For 6 crystals of space group P-4m2 that contain tellurium, we calculated the density, lattice parameter c and mean nearest-neighbour distance with r2SCAN+rVV10, using VASP 6.6.1. The results are collected in the following table.

| crystal | density (g/cm³) | c (Å) | mean nearest-neighbour distance (Å) |
|---|---|---|---|
| Hg2TeS | 7.71 | 6.19 | 2.6516 |
| HgPbTe2 | 6.73 | 7.23 | 2.9235 |
| Cd2TeS | 5.38 | 6.14 | 2.6316 |
| Zn2TeS | 5.12 | 5.69 | 2.4357 |
| MgCdTe2 | 4.78 | 6.45 | 2.7950 |
| Mg2TeS | 3.15 | 5.97 | 2.5559 |

Of all crystals here, Zn2TeS comes out with the smallest lattice parameter c, 5.69 Å. At the other end is HgPbTe2, with 7.23 Å. If you rank the crystals by lattice parameter c and then by mean nearest-neighbour distance, you get the same list both times.